Collected below are 14 films that contain potassium and their ionisation energy, surface energy and mean nearest-neighbour distance, each value the result of an r2SCAN calculation in VASP 6.6.1.

```
crystal          crystal structure    film  ionisation energy (eV)  surface energy (J/m²)  mean nearest-neighbour distance (Å)
K2PtBr6(111)                 Fm-3m  11.5 Å                   6.537                  0.083                                2.713
K2Te(111)             antifluorite   4.8 Å                   3.525                  0.164                                3.533
KAgBr2(10-10)                P-3m1  11.0 Å                   5.660                  0.164                                2.940
KClO3(11-20)                   R3m   5.7 Å                   6.889                  0.178                                1.736
KSeCN(010)                    Pbcm  16.7 Å                   5.830                  0.199                                1.766
KBrO3(11-20)                   R3m   8.9 Å                   6.837                  0.202                                1.895
K2S(111)              antifluorite   8.5 Å                   3.325                  0.204                                3.204
KCl(110)                 CsCl type  10.6 Å                   5.846                  0.238                                3.233
KInS2(11-20)                  R-3m   7.9 Å                   5.457                  0.255                                2.679
KTlO(010)                     C2/m   7.2 Å                   3.775                  0.315                                2.391
KBiS2(11-20)                  R-3m   8.3 Å                   4.552                  0.320                                2.717
KSnAs(10-10)                P6_3mc   3.6 Å                   4.362                  0.441                                2.796
KYS2(11-20)                   R-3m   8.1 Å                   4.902                  0.741                                2.762
KMgNiIO6(11-20)               P312   5.2 Å                   6.186                  0.926                                1.956
```

In this table, surface energy and ionisation energy show no clear relation to each other. Looking at surface energy alone, KMgNiIO6(11-20) leads with 0.926 J/m², and K2PtBr6(111) trails with 0.083 J/m².